# Transverse speed of sound and Poisson's ratio of crystals of space group Cm

The table lists transverse speed of sound and Poisson's ratio for 9 crystals of space group Cm. All values were calculated at the PET-OMAD-S level with UPET.

| crystal | transverse speed of sound (km/s) | Poisson's ratio |
|---|---|---|
| Y2ScAl8InN12 | 4.368 | 0.30 |
| GaB2SbN2 | 2.957 | 0.23 |
| In5AsP4 | 2.476 | 0.29 |
| Cd2Sn2AsP3 | 2.313 | 0.30 |
| AlGa2InSb3As | 2.210 | 0.27 |
| Mg4TeSe2S | 2.081 | 0.36 |
| Cu2HgSiTeSeS2 | 1.956 | 0.34 |
| Cd2Cu4Sn2Te7S | 1.709 | 0.34 |
| Mg6Bi3Sb | 1.704 | 0.32 |

- The Poisson's ratio ranges from 0.23 for GaB2SbN2 to 0.36 for Mg4TeSe2S.
- A higher transverse speed of sound mostly goes with a lower Poisson's ratio here.
- The tendency does not hold for Mg4TeSe2S compared with Mg6Bi3Sb. Mg4TeSe2S has the higher transverse speed of sound, 2.081 km/s against 1.704 km/s. Its Poisson's ratio of 0.36 is still higher than the 0.32 of Mg6Bi3Sb.
- The tendency also fails for Y2ScAl8InN12 and AlGa2InSb3As. Y2ScAl8InN12 has a higher transverse speed of sound than AlGa2InSb3As (4.368 km/s vs. 2.210 km/s). Its Poisson's ratio, however, is higher than that of AlGa2InSb3As (0.30 vs. 0.27).
- Among the entries, 3 contain sulfur. Their Poisson's ratio averages 0.35, while the other crystals average 0.28.